Aluminium-doped crystals and their maximum atomic spin moment and substitution energy

The calculations cover 7 aluminium-doped crystals. They were run with PBE in Quantum ESPRESSO. The table collects the resulting maximum atomic spin moment and substitution energy.

```
crystal    crystal structure                                                             defect  max. spin moment of an atom (μB)  substitution energy (eV)
SiO2                   I-42d  Al-doped, +1% biaxial strain in the (001) plane, cell of 24 atoms                               0.1                     2.414
MgHfSi2O7                 C2                                         Al-doped, cell of 33 atoms                               0.3                     2.233
Si3Ge3N8                  R3                                         Al-doped, cell of 28 atoms                               0.1                     0.731
Sn2Se3S                    –                                  Al-doped, sheet, cell of 36 atoms                               0.0                    -0.312
ScTaPb2O6               Amm2                                         Al-doped, cell of 30 atoms                               0.1                    -0.499
Fe                    I4/mmm                                         Al-doped, cell of 32 atoms                               1.7                    -0.646
HfGe2SnO8                I-4                                         Al-doped, cell of 48 atoms                               0.1                    -1.317
```

The substitution energy is highest for Al-doped SiO2 (2.414 eV). It is lowest for Al-doped HfGe2SnO8 (-1.317 eV). The substitution energy does not follow the maximum atomic spin moment in any clear way. Neither rises nor falls with the other. Consider the 3 crystals that contain silicon. Their substitution energy averages 1.793 eV. For all other crystals, the average is -0.694 eV.

The defects are neutral. Their energies are for atoms exchanged with the pure elements.